Computed density of states near the Fermi level, degree of spin polarisation near the Fermi level and maximum atomic spin moment, crystals that contain ruthenium

Calculations with PBE in FLEUR gave the density of states near the Fermi level, degree of spin polarisation near the Fermi level and maximum atomic spin moment of the 9 crystals that contain ruthenium in this table. Before these calculations, the crystal structures were relaxed with PBEsol.

```json
[
  {"crystal": "GaNi2Ru", "structure": "Heusler", "DOS within 0.2 eV of the Fermi level (states/eV per atom)": 1.4, "degree of spin polarisation (%)": 44, "max. spin moment of an atom (μB)": 0.6},
  {"crystal": "TaRuGe2", "structure": "Heusler", "DOS within 0.2 eV of the Fermi level (states/eV per atom)": 1.0, "degree of spin polarisation (%)": 3, "max. spin moment of an atom (μB)": 0.6},
  {"crystal": "CoNiRu", "structure": "I4mm", "DOS within 0.2 eV of the Fermi level (states/eV per atom)": 1.4, "degree of spin polarisation (%)": 4, "max. spin moment of an atom (μB)": 0.9},
  {"crystal": "CdNi2Ru", "structure": "Heusler", "DOS within 0.2 eV of the Fermi level (states/eV per atom)": 1.3, "degree of spin polarisation (%)": 56, "max. spin moment of an atom (μB)": 1.2},
  {"crystal": "Cu3Ru5", "structure": "Im-3m", "DOS within 0.2 eV of the Fermi level (states/eV per atom)": 1.4, "degree of spin polarisation (%)": 49, "max. spin moment of an atom (μB)": 1.2},
  {"crystal": "CoIr2Ru3", "structure": "P-3m1", "DOS within 0.2 eV of the Fermi level (states/eV per atom)": 1.1, "degree of spin polarisation (%)": 8, "max. spin moment of an atom (μB)": 1.3},
  {"crystal": "VRuGe2", "structure": "Heusler", "DOS within 0.2 eV of the Fermi level (states/eV per atom)": 0.4, "degree of spin polarisation (%)": 2, "max. spin moment of an atom (μB)": 2.0},
  {"crystal": "FeNiRu2", "structure": "C2/m", "DOS within 0.2 eV of the Fermi level (states/eV per atom)": 1.2, "degree of spin polarisation (%)": 4, "max. spin moment of an atom (μB)": 2.1},
  {"crystal": "FeCoPdRu", "structure": "Pmmm", "DOS within 0.2 eV of the Fermi level (states/eV per atom)": 1.2, "degree of spin polarisation (%)": 12, "max. spin moment of an atom (μB)": 2.5}
]
```

The highest degree of spin polarisation near the Fermi level belongs to CdNi2Ru, at 56 %, and the lowest degree of spin polarisation near the Fermi level to VRuGe2, at 2 %. As a tendency, the degree of spin polarisation near the Fermi level is higher where the density of states near the Fermi level is higher. CoNiRu and FeCoPdRu go against it. Although the density of states near the Fermi level of CoNiRu (1.4 states/eV per atom) is higher than that of FeCoPdRu (1.2 states/eV per atom), its degree of spin polarisation near the Fermi level (4 %) is lower than the 12 % of FeCoPdRu.